For 10 crystals that contain germanium, we calculated the densities of states near the Fermi level with LDA in VASP 6.6.1, and the results are listed in the table. Keep in mind that the structures were not relaxed with the same method: the relaxation was done with PBEsol. The mean atomic mass in the table is not a calculated result. It follows directly from the chemical formula. Calculations of this kind do not show whether all of these crystals can be made. Some of them exist only on paper.

```json
[
  {"crystal": "TiNiSiGe (Pmn2_1)", "mean atomic mass (u)": 52, "DOS within 0.2 eV of the Fermi level (states/eV per atom)": 0.34},
  {"crystal": "Mn2Co2SiGe (P-6m2)", "mean atomic mass (u)": 55, "DOS within 0.2 eV of the Fermi level (states/eV per atom)": 0.86},
  {"crystal": "Ti3Co3SiGe2 (P-6)", "mean atomic mass (u)": 55, "DOS within 0.2 eV of the Fermi level (states/eV per atom)": 0.80},
  {"crystal": "Zr3Co3SiGe2 (P-6)", "mean atomic mass (u)": 69, "DOS within 0.2 eV of the Fermi level (states/eV per atom)": 0.75},
  {"crystal": "Ni3Pd3Si2Ge (P-6)", "mean atomic mass (u)": 69, "DOS within 0.2 eV of the Fermi level (states/eV per atom)": 0.25},
  {"crystal": "TiWSi2Ge2 (C2)", "mean atomic mass (u)": 72, "DOS within 0.2 eV of the Fermi level (states/eV per atom)": 0.41},
  {"crystal": "Ru2GeO (P-6m2)", "mean atomic mass (u)": 73, "DOS within 0.2 eV of the Fermi level (states/eV per atom)": 1.05},
  {"crystal": "SiGePbC (R3m)", "mean atomic mass (u)": 80, "DOS within 0.2 eV of the Fermi level (states/eV per atom)": 0.37},
  {"crystal": "Hf3Co3SiGe2 (P-6)", "mean atomic mass (u)": 98, "DOS within 0.2 eV of the Fermi level (states/eV per atom)": 0.68},
  {"crystal": "Ta3Si2Ge4 (C222)", "mean atomic mass (u)": 99, "DOS within 0.2 eV of the Fermi level (states/eV per atom)": 0.38}
]
```

Sorting the table by mean atomic mass does not put the density of states near the Fermi level in any recognisable order. Averaged over the 4 crystals that contain cobalt, the density of states near the Fermi level is 0.77 states/eV per atom, compared with 0.47 states/eV per atom for the remaining ones.

Here is a clean trend down a group: Ti3Co3SiGe2 0.80 states/eV per atom, Zr3Co3SiGe2 0.75 states/eV per atom, Hf3Co3SiGe2 0.68 states/eV per atom. The density of states near the Fermi level falls with each step. The density of states near the Fermi level runs from 0.25 states/eV per atom for Ni3Pd3Si2Ge up to 1.05 states/eV per atom for Ru2GeO.